Summary of computed minimum optical phonon frequency, maximum zone-centre phonon frequency without LO shift and effective electron mass for crystals of three elements

For 11 crystals of three elements, the minimum optical phonon frequency, maximum zone-centre phonon frequency without LO shift and effective electron mass were calculated with PBE+D3(BJ) using CP2K 2026.2. The results are given in the table below.

| crystal | structure | min. optical phonon at Γ (cm⁻¹) | max. phonon at Γ, no LO shift (cm⁻¹) | electron mass (mₑ) |
|---|---|---|---|---|
| Ga2InN3 | I-4m2 | 117.7 | 637 | 0.07 |
| ZnSnO3 | R32 | 90.6 | 606 | 0.16 |
| Al3As2P | P3m1 | 67.2 | 435 | 0.32 |
| Al4SbAs3 | Pmm2 | 66.5 | 378 | 0.20 |
| SrSeS | Cc | 64.5 | 318 | 0.22 |
| Al5Sb3As2 | I-4m2 | 54.2 | 361 | 0.15 |
| AlAsO4 | P3_221 | 50.4 | 944 | 0.53 |
| Cs3I2Br | C2/m | 36.2 | 74 | 0.30 |
| SnPbI4 | P2/m | 34.0 | 133 | 0.31 |
| CuSbCl4 | P2/m | -71.6 | 255 | 0.81 |
| LiAsO2 | R-3m | -189.7 | 473 | 0.39 |

Among these crystals, the effective electron mass reached its maximum of 0.81 mₑ for CuSbCl4 and its minimum of 0.07 mₑ for Ga2InN3. A tendency was seen for the minimum optical phonon frequency to be lower in crystals with a larger effective electron mass. For Al3As2P and Al5Sb3As2, the relation was reversed: Al3As2P had the larger effective electron mass (0.32 mₑ, compared with 0.15 mₑ), yet its minimum optical phonon frequency (67.2 cm⁻¹) was higher than that of Al5Sb3As2 (54.2 cm⁻¹). Negative values in the table denote imaginary phonon frequencies, which indicated that the structure was not stable in this form.